# Calculated band gap, density and mean nearest-neighbour distance of crystals that contain tellurium

The table below lists the band gap, density and mean nearest-neighbour distance of 7 crystals that contain tellurium. All values were calculated with r2SCAN using VASP 6.6.1.

```json
[
  {"crystal": "GeSb2Te4 (I-4m2)", "band gap (eV)": 0.000, "density (g/cm³)": 6.17, "mean nearest-neighbour distance (Å)": 3.01},
  {"crystal": "PdTe2 (CdI2 type)", "band gap (eV)": 0.000, "density (g/cm³)": 7.98, "mean nearest-neighbour distance (Å)": 2.72},
  {"crystal": "Ge7Te3Se3S (Cm)", "band gap (eV)": 0.487, "density (g/cm³)": 5.48, "mean nearest-neighbour distance (Å)": 2.59},
  {"crystal": "YAgTe2 (P-42_1m)", "band gap (eV)": 1.120, "density (g/cm³)": 6.27, "mean nearest-neighbour distance (Å)": 2.93},
  {"crystal": "AuTeI (P2_1/c)", "band gap (eV)": 1.197, "density (g/cm³)": 7.12, "mean nearest-neighbour distance (Å)": 2.67},
  {"crystal": "Zn3TeSeS (Imm2)", "band gap (eV)": 1.614, "density (g/cm³)": 5.13, "mean nearest-neighbour distance (Å)": 2.45},
  {"crystal": "Li2Ga2TeS3 (C2)", "band gap (eV)": 3.032, "density (g/cm³)": 3.53, "mean nearest-neighbour distance (Å)": 2.37}
]
```

The mean nearest-neighbour distance ranges from 2.37 Å for Li2Ga2TeS3 to 3.01 Å for GeSb2Te4. If we compare the band gap with the mean nearest-neighbour distance, we see a general tendency for a larger band gap to come with a smaller mean nearest-neighbour distance. We should not read too much into this tendency. For YAgTe2 the band gap is 1.120 eV and for PdTe2 it is 0.000 eV, so YAgTe2 has the larger band gap. Its mean nearest-neighbour distance, however, is larger, at 2.93 Å against 2.72 Å.